# Maximum shift of a host atom, defect formation energy, gap between filled and empty levels and outward shift of the neighbours across point defects in crystals that contain aluminium

The table lists 6 point defects in crystals that contain aluminium with their maximum shift of a host atom, defect formation energy, gap between filled and empty levels and outward shift of the neighbours. All values come from r2SCAN calculations run in VASP 6.6.1.

```
crystal     crystal structure                                       defect  max. shift of a host atom (Å)  defect formation energy (eV)  gap between filled and empty levels (eV)  mean outward shift of neighbours (Å)
Al2Ga6AsP7               P3m1   Al vacancy (next to 4 P), cell of 47 atoms                          0.120                           5.5                                      0.00                                -0.106
Al4SbAs2P                P3m1   As vacancy (site 1 of 2), cell of 31 atoms                          1.030                           4.2                                      0.00                                -0.345
GaAlP2                    R3m          Ga-on-Al antisite, cell of 28 atoms                          0.014                           0.1                                      0.96                                -0.006
AlGa2Sb3                 P3m1                 Al vacancy, cell of 23 atoms                          0.280                           2.5                                      0.00                                -0.228
Al3GaAs2P2                 Pm  As vacancy (next to 4 Al), cell of 31 atoms                          0.456                           4.5                                      0.11                                -0.228
Al5GaN6                  P3m1          Al-on-Ga antisite, cell of 48 atoms                          0.061                          -2.1                                      4.32                                -0.050
```

Put the gap between filled and empty levels next to the outward shift of the neighbours. Where the gap between filled and empty levels is larger, the outward shift of the neighbours is mostly larger as well. Not every pair follows this. For the As vacancy in Al3GaAs2P2, the gap between filled and empty levels is 0.11 eV, above the 0.00 eV of the Al vacancy in Al2Ga6AsP7. But the outward shift of the neighbours of the As vacancy in Al3GaAs2P2 is -0.228 Å, which is smaller than the -0.106 Å of the Al vacancy in Al2Ga6AsP7. 3 of the crystals contain arsenic. Their average gap between filled and empty levels comes to 0.04 eV. The other crystals average 1.76 eV. The defects carry no charge. Their energies are given for exchange of atoms with the pure elements.